Table of gap between filled and empty levels, defect formation energy and outward shift of the neighbours: selenium vacancies in crystals that contain sulfur

The table below lists the gap between filled and empty levels, defect formation energy and outward shift of the neighbours of 9 selenium vacancies in crystals that contain sulfur, all calculated with rVV10 in the unnamed plane-wave code.

| crystal | crystal structure | defect | gap between filled and empty levels (eV) | defect formation energy (eV) | mean outward shift of neighbours (Å) |
|---|---|---|---|---|---|
| Mo2TeSeS2 | P3m1 | Se vacancy (site 2 of 2), cell of 35 atoms | 0.00 | 2.74 | -0.025 |
| Zr4Te3Se3S2 | P3m1 | Se vacancy (site 3 of 3), cell of 47 atoms | 0.00 | 2.28 | 0.290 |
| Sb6Te4Se4S | Cm | Se vacancy (3-fold site), cell of 29 atoms | 0.26 | 1.49 | -0.130 |
| Ge8Te3Se3S2 | Pm | Se vacancy (site 2 of 3), cell of 31 atoms | 0.31 | 2.18 | -0.388 |
| Ge4TeSe2S | Pm | Se vacancy (site 2 of 2), cell of 31 atoms | 0.36 | 2.23 | -0.454 |
| WMoSe2S2 | P3m1 | Se vacancy (site 3 of 4), cell of 35 atoms | 0.37 | 2.46 | -0.038 |
| Ge4TeSeS2 | Pm | Se vacancy, cell of 31 atoms | 0.45 | 1.95 | -0.459 |
| AlGa7Se5S3 | P3m1 | Se vacancy (site 1 of 5), cell of 47 atoms | 0.56 | 3.13 | -0.321 |
| Ge3SnSe3S | Pm | Se vacancy (next to 1 Ge and 2 Sn), cell of 31 atoms | 0.69 | 1.85 | -0.402 |

Taken across the table, the crystals with the larger gap between filled and empty levels mostly show the smaller outward shift of the neighbours. It does not hold for the Se vacancy in AlGa7Se5S3 against the Se vacancy in Ge4TeSe2S: gap between filled and empty levels 0.56 eV against 0.36 eV, but outward shift of the neighbours -0.321 Å against -0.454 Å, so the outward shift of the neighbours of the Se vacancy in AlGa7Se5S3 is larger. Mean gap between filled and empty levels: 0.23 eV for the 6 crystals that contain tellurium, 0.54 eV for all the others. The defects are neutral, and their energies are for atoms exchanged with the pure elements.